## Computed bulk modulus, density, mean nearest-neighbour distance and elastic constant C33: crystals that contain tellurium

Listed below are 10 crystals that contain tellurium together with their bulk modulus, density, mean nearest-neighbour distance and elastic constant C33. All values were calculated with WC using SIESTA.

```
crystal     structure  bulk modulus (GPa)  density (g/cm³)  mean nearest-neighbour distance (Å)  C33 (GPa)
RbTlTe2      P6_3/mmc               26.64             6.16                                 3.22       46.0
HgPb2Te3        P-3m1               50.50             8.76                                 3.13       63.9
SrTe2          I4/mcm               38.45             5.62                                 3.03       54.2
GeTe              R3m               54.52             6.15                                 2.86       72.4
In2HgTe4        I-42m               32.77             6.48                                 2.83       47.0
MgHgTe2          P3m1               38.13             5.72                                 2.82       59.1
Mg2HgTe2Se       P3m1               41.45             5.06                                 2.73       59.7
AlAgTe2         I-42d               53.02             5.39                                 2.67       61.8
Zn2TeSe           R3m               57.38             5.43                                 2.51      100.5
Zn2TeSe          P3m1               63.48             5.57                                 2.49      113.0
```

A tendency can be seen for the elastic constant C33 to be higher in crystals whose bulk modulus is higher. This does not hold for every pair. SrTe2 has a higher bulk modulus than MgHgTe2 (38.45 GPa against 38.13 GPa), but a lower elastic constant C33 (54.2 GPa against 59.1 GPa).

The mean elastic constant C33 is 91.1 GPa for the 3 crystals that contain selenium and 57.8 GPa for all others. The highest elastic constant C33 in the table is found for Zn2TeSe (P3m1) (113.0 GPa), the lowest for RbTlTe2 (46.0 GPa).